## Calculated ionisation energy and band gap of sheets that contain tellurium

For 12 sheets that contain tellurium, the table shows the ionisation energy and band gap. These were obtained from LDA calculations in VASP. The geometry of each crystal was relaxed beforehand, using r2SCAN+D3(BJ).

```json
[
  {"crystal": "Sn3TeSe8", "form": "single layer", "ionisation energy (eV)": 5.816, "band gap (eV)": 0.34},
  {"crystal": "GeBiTe3", "form": "4 layers", "ionisation energy (eV)": 5.160, "band gap (eV)": 0.41},
  {"crystal": "BiSbTe3", "form": "2 layers", "ionisation energy (eV)": 5.157, "band gap (eV)": 0.46},
  {"crystal": "ThTe3", "form": "2 layers", "ionisation energy (eV)": 5.714, "band gap (eV)": 0.59},
  {"crystal": "Bi4Sb2Te9", "form": "single layer", "ionisation energy (eV)": 5.378, "band gap (eV)": 0.69},
  {"crystal": "Bi3SbTe6", "form": "single layer", "ionisation energy (eV)": 5.460, "band gap (eV)": 0.78},
  {"crystal": "In2TeSe", "form": "2 layers", "ionisation energy (eV)": 5.322, "band gap (eV)": 0.97},
  {"crystal": "SiSbTe3", "form": "single layer", "ionisation energy (eV)": 5.215, "band gap (eV)": 1.00},
  {"crystal": "MoTe4Br", "form": "single layer", "ionisation energy (eV)": 5.377, "band gap (eV)": 1.06},
  {"crystal": "Ga4TeSe3", "form": "2 layers", "ionisation energy (eV)": 5.381, "band gap (eV)": 1.13},
  {"crystal": "ThTe2I2", "form": "single layer", "ionisation energy (eV)": 5.684, "band gap (eV)": 1.41},
  {"crystal": "Mo2TeS3", "form": "single layer", "ionisation energy (eV)": 5.629, "band gap (eV)": 1.42}
]
```

The data give no clear trend between the band gap and the ionisation energy. The ionisation energy averages 5.289 eV over the 4 crystals that contain bismuth. Over the rest it averages 5.517 eV. The ionisation energy is highest for Sn3TeSe8, with 5.816 eV. It is lowest for BiSbTe3, with 5.157 eV.